# The band gaps of crystals of two elements from calculation

For 16 crystals of two elements, the band gaps were computed with the unnamed plane-wave code using HSE06+SOC. The values are collected in the table below. Unlike the other columns, the mean atomic mass requires no calculation, since it is fixed by the formula.

| crystal | structure | band gap (eV) | mean atomic mass (u) |
|---|---|---|---|
| Li2Se | antifluorite | 3.7 | 31.0 |
| Ga2O3 | corundum | 4.7 | 37.5 |
| SrF2 | fluorite | 9.0 | 41.9 |
| Li2Te | antifluorite | 2.9 | 47.2 |
| Na2Te | antifluorite | 2.6 | 57.9 |
| InN | wurtzite | 0.7 | 64.4 |
| LiI | rock salt | 4.9 | 66.9 |
| LaN | rock salt | 0.7 | 76.5 |
| Ta3N5 | Cmcm | 2.2 | 76.6 |
| PbF2 | fluorite | 5.3 | 81.7 |
| ZnTe | zinc blende | 2.0 | 96.5 |
| InSe | P6_3/mmc | 1.2 | 96.9 |
| YSb | rock salt | 0.0 | 105.3 |
| CoSb3 | skutterudite | 0.6 | 106.1 |
| Sb2Te3 | tetradymite | 0.2 | 125.3 |
| TlI | CsCl type | 1.3 | 165.6 |

Where the band gap is larger, the mean atomic mass is usually lower. Counter to this trend, the band gap of PbF2 (5.3 eV) is larger than that of Na2Te (2.6 eV), and yet the mean atomic mass of PbF2 (81.7 u) is higher than that of Na2Te (57.9 u). A further exception is provided by ZnTe and InN. Although ZnTe has the larger band gap (2.0 eV against 0.7 eV), its mean atomic mass is higher than that of InN (96.5 u against 64.4 u). Of the crystals listed, 3 contain antimony. Their mean band gap is 0.3 eV, against 3.2 eV for the remainder. No crystal in the table exceeds SrF2 in band gap (9.0 eV), and none falls below YSb (0.0 eV).